Computed maximum atomic spin moment and band gap in crystals of space group R3 that contain oxygen

This table holds 6 crystals of space group R3 that contain oxygen. The maximum atomic spin moment and band gap shown for each were calculated with PBE in VASP. All calculations start from structures relaxed with another method, PBEsol.

```
crystal	max. spin moment of an atom (μB)	band gap (eV)
InNi2SbO6	1.43	0.278
TiFe2BiO6	3.56	0.000
TiV3O6	1.56	0.000
TiGa3O6	0.80	0.000
InNi2AsO6	1.43	0.368
InNi2PO6	1.44	1.102
```

Of all entries, TiFe2BiO6 has the largest maximum atomic spin moment, at 3.56 μB, and TiGa3O6 the smallest, at 0.80 μB. Among these crystals, knowing the maximum atomic spin moment tells me little about the band gap. I find InNi2AsO6 and InNi2PO6 nearly matched in maximum atomic spin moment (1.43 μB, 1.44 μB), while their band gap values (0.368 eV, 1.102 eV) are clearly different.